For 10 films that contain hafnium, we compute the surface energy and work function with PBEsol, using VASP, and collect the results in the table below.

```
crystal	crystal structure	film	surface energy (J/m²)	work function (eV)
ZrHfNbN3(010)	Imm2	4.5 Å	1.61	2.8
ZrHfTiN3(010)	Imm2	8.9 Å	1.62	2.4
Zr4HfN5(010)	Immm	9.1 Å	1.69	2.2
HfTa2C3(010)	Immm	9.0 Å	1.79	3.5
ZrHf2CN2(110)	I4mm	4.5 Å	1.89	2.6
Hf2TaC3(100)	C2/m	6.8 Å	1.90	3.7
HfTa2Nb2C5(010)	Imm2	4.5 Å	1.96	3.3
Hf2Mo2CN(100)	Cmmm	7.0 Å	2.37	3.8
HfTa4C5(100)	C2/m	13.7 Å	3.90	4.5
Hf2TiC3(001)	Immm	4.8 Å	3.94	3.6
```

Hf2TiC3(001) has the highest surface energy in the table (3.94 J/m²), and ZrHfNbN3(010) has the lowest surface energy (1.61 J/m²). Crystals with a larger work function tend to have a higher surface energy as well. The trend breaks for ZrHfNbN3(010) and Zr4HfN5(010). Although the work function of ZrHfNbN3(010) is larger (2.8 eV, compared with 2.2 eV for Zr4HfN5(010)), the surface energy of ZrHfNbN3(010) is lower (1.61 J/m², compared with 1.69 J/m²). If we split the table, the 4 crystals that contain zirconium reach a mean surface energy of 1.70 J/m², and the rest reach 2.64 J/m².